# Calculated minimum direct gaps of crystals that contain sulfur

The table below lists the minimum direct gaps of 19 crystals that contain sulfur, which we calculate with LDA in FLEUR MaX-R8.1. A relaxation with r2SCAN+D3(BJ) provides the crystal structures for these calculations. The mean atomic mass needs no calculation, since the formula fixes it.

```
crystal	structure	minimum direct gap (eV)	mean atomic mass (u)
SF6	Im-3m	6.162	20.9
BPS4	I222	2.018	28.3
ZrS2	CdI2 type	1.387	51.8
RuS2	Pa-3	0.903	55.1
ZrSn2S6	C2/m	0.822	57.9
ZrSn3S8	P2/m	0.858	58.7
ZrHfS4	C2/m	0.782	66.3
ZrHfS4	P-3m1	1.399	66.3
Hf2TiS6	C2/m	0.478	66.4
WMoS4	P-6m2	1.491	68.0
ZrSn3Se4S4	P-3m1	0.911	74.3
SnSeS	P6_3mc	0.896	76.6
WS2	P6_3/mmc	1.746	82.7
HfPtS4	P2/m	0.848	83.6
In2SeS	Cm	1.300	85.2
In2SeS	R3m	0.446	85.2
SbSI	Pnma	1.619	93.6
PtSnSe3S	P3m1	1.027	97.1
WTeS	R3m	1.504	114.5
```

Across the table, minimum direct gap and mean atomic mass vary without a clear pattern between them. The table places SF6 at one end of the minimum direct gap range, with 6.162 eV, and In2SeS (R3m) at the other, with 0.446 eV.